Density and maximum zone-centre phonon frequency without LO shift computed for a set of crystals of space group P3m1 that contain sulfur

This table holds the density and maximum zone-centre phonon frequency without LO shift for 10 crystals of space group P3m1 that contain sulfur. None of it is measured: the numbers were computed with LDA, using Quantum ESPRESSO 7.5.

```
crystal,density (g/cm³),"max. phonon at Γ, no LO shift (cm⁻¹)"
GeSeS,5.1,349
CaZnSeS,3.6,356
Cd2TeS,5.6,269
Mg2TeS,3.2,352
In2CS,5.7,549
Hg2SeS,8.1,254
Zn2TeS,5.3,311
Al2CS,2.7,745
Zn2SeS,5.0,313
LiBS2,2.4,934
```

No crystal in the table has a density above that of Hg2SeS (8.1 g/cm³) or below that of LiBS2 (2.4 g/cm³). On the whole, the density goes down as the maximum zone-centre phonon frequency without LO shift goes up. Expect some exceptions. An exception to watch for is In2CS. Its maximum zone-centre phonon frequency without LO shift of 549 cm⁻¹ is above the 313 cm⁻¹ of Zn2SeS, and still its density (5.7 g/cm³) is higher than that of Zn2SeS (5.0 g/cm³).